### Table of maximum zone-centre phonon frequency without LO shift, c-axis thermal expansion coefficient at 300 K and heat capacity at 300 K for crystals of space group R-3m

The maximum zone-centre phonon frequency without LO shift, c-axis thermal expansion coefficient at 300 K and heat capacity at 300 K shown here for 15 crystals of space group R-3m are calculated values. UPET was used, with PET-OMAD-S as the method.

\begin{tabular}{lrrr}
\hline
crystal & max. phonon at Γ, no LO shift (cm⁻¹) & c-axis thermal expansion coefficient at 300 K (×10⁻⁶/K) & isobaric heat capacity at 300 K (J/(K·mol of atoms)) \\
\hline
LiBiSe2 & 234.77 & 33.16 & 24.96 \\
As & 231.87 & 62.44 & 24.55 \\
Rh & 221.03 & 11.16 & 23.81 \\
Sr2NCl & 372.34 & 26.09 & 23.80 \\
Li3In2 & 356.73 & 28.10 & 23.49 \\
KTlO2 & 412.19 & 26.76 & 22.91 \\
Li3Ga2 & 392.87 & 32.93 & 22.88 \\
Li3Al2 & 381.13 & 30.83 & 22.20 \\
BaHgO2 & 635.13 & 1.03 & 22.00 \\
SrHgO2 & 645.73 & 2.24 & 21.62 \\
KScO2 & 514.17 & 14.62 & 21.13 \\
ScGaIn2N4 & 600.69 & 16.09 & 21.12 \\
GaInO2 & 592.16 & 9.33 & 20.76 \\
TaNbC2 & 679.99 & 4.83 & 18.91 \\
CdCN2 & 2031.06 & 13.64 & 17.86 \\
\hline
\end{tabular}

Crystals with a larger c-axis thermal expansion coefficient at 300 K tend to have a lower maximum zone-centre phonon frequency without LO shift. An exception is found for Li3Ga2 and Rh: the c-axis thermal expansion coefficient at 300 K of Li3Ga2 is larger (32.93 ×10⁻⁶/K against 11.16 ×10⁻⁶/K), yet its maximum zone-centre phonon frequency without LO shift is higher (392.87 cm⁻¹ against 221.03 cm⁻¹). A mean c-axis thermal expansion coefficient at 300 K of 10.80 ×10⁻⁶/K is found for the 5 crystals that contain oxygen, compared with 25.93 ×10⁻⁶/K for the rest.